## Results for point defects in crystals that contain phosphorus, change in volume per atom and distance to the site's neighbours

Here are calculated values for 11 point defects in crystals that contain phosphorus, covering change in volume per atom and distance to the site's neighbours, obtained with r2SCAN using the unnamed code.

```
crystal     crystal structure                      defect  change in volume (%)  mean distance to neighbours (Å)
MgGeP2                  I-42d  Ga-doped, cell of 40 atoms                  0.12                             2.36
InP                  wurtzite  Na-doped, cell of 36 atoms                  0.82                             2.71
AlGa3Sb2P2                 Cm  Sn-doped, cell of 32 atoms                 -0.19                             2.59
MoP2                   Cmc2_1                      25% Ag                  6.03                             2.73
Ta2AsP                   Imm2                      25% Hf                  3.37                             2.62
TaNbP2                     Cm                    16.7% Ge                  1.82                             2.62
Sr3BPO3              P6_3/mmc                     12.5% S                  0.00                             3.32
Ga2AsP                     Pm   S-doped, cell of 24 atoms                  0.27                             2.47
In4SbAs2P                Amm2                    12.5% Sn                  1.22                             2.78
CuPN2                   I-42d  Co-doped, cell of 32 atoms                  1.34                             1.83
In5As2P2N                 R3m                      25% Se                  2.65                             2.73
```

In this table the distance to the site's neighbours and the change in volume per atom show no clear relation to each other. Of all the entries, MoP2 with 25% Ag shows the largest change in volume per atom (6.03 %) and Sn-doped AlGa3Sb2P2 the smallest (-0.19 %). Despite a very similar distance to the site's neighbours, 2.71 Å and 2.73 Å, the change in volume per atom of Na-doped InP (0.82 %) is clearly different from that of MoP2 with 25% Ag (6.03 %).